Calculated transverse speed of sound and longitudinal speed of sound of crystals of space group P3m1

Listed here are the transverse speed of sound and longitudinal speed of sound of 9 crystals of space group P3m1, as obtained from PET-OMat-S calculations run in UPET. The mean atomic mass in the table is not a result of the calculations. It follows directly from the formula.

| crystal | mean atomic mass (u) | transverse speed of sound (km/s) | longitudinal speed of sound (km/s) |
|---|---|---|---|
| TiAlN2 | 25.7 | 5.13 | 9.306 |
| GaBPN | 31.4 | 5.12 | 8.324 |
| NbGe2B | 62.2 | 2.33 | 4.646 |
| VMo7C4 | 64.2 | 3.93 | 7.015 |
| Ge15Pb | 81.0 | 2.51 | 4.216 |
| TiTa3N2 | 103.1 | 2.64 | 5.256 |
| FeNi2Ir3 | 125.0 | 2.73 | 5.161 |
| TaWN | 126.3 | 1.43 | 4.384 |
| Y2Au2GeSn | 127.2 | 2.10 | 3.838 |

There is a tendency for the transverse speed of sound to be higher when the longitudinal speed of sound is higher. Compare NbGe2B with Ge15Pb. The longitudinal speed of sound of NbGe2B is higher (4.646 km/s against 4.216 km/s), while its transverse speed of sound is lower (2.33 km/s against 2.51 km/s), contrary to the tendency. The 3 crystals that contain germanium have a mean longitudinal speed of sound of 4.233 km/s. For the others, the mean is 6.574 km/s.